This log entry collects the gap between filled and empty levels and distance to the site's neighbours of 12 point defects in crystals that contain chlorine, calculated at the rev-vdW-DF2 level in VASP.

```
crystal,crystal structure,defect,gap between filled and empty levels (eV),mean distance to neighbours (Å)
MgZnCl4,P-4m2,6.25% Se,0.646,2.4079
CrInCl2O2,Pmm2,"Sn-doped, cell of 24 atoms",0.248,2.3352
SnCl2,Pnma,"O-doped, cell of 24 atoms",0.160,2.1680
SbI3Cl8,P-1,16.7% Se,0.036,2.5107
CrAlCl2O2,Pmm2,"Mn-doped, cell of 24 atoms",0.024,2.0200
CuBiSCl2,Cmcm,25% Zn,0.000,2.4217
CrCl3,R-3,"Pt-doped, cell of 32 atoms",0.000,2.4249
NiCl2,R-3m,"12.5% Se, −2% biaxial strain in the (0001) plane",0.000,2.3777
CdHgPCl,Pmm2,25% Te,0.000,2.8876
Bi2BrClO2,P4mm,"Cd-doped, cell of 24 atoms",0.000,2.3791
ReNCl4,I4,"S-doped, cell of 24 atoms",0.000,2.0903
NbCl3O,P-42_1m,12.5% N,0.000,1.9172
```

At the top of the range sits CdHgPCl with 25% Te, with a distance to the site's neighbours of 2.8876 Å. NbCl3O with 12.5% N is at the bottom with 1.9172 Å. No clear relation between gap between filled and empty levels and distance to the site's neighbours shows up in this table. Among the 4 crystals that contain oxygen, the mean distance to the site's neighbours comes to 2.1629 Å, while the others have a mean of 2.4111 Å.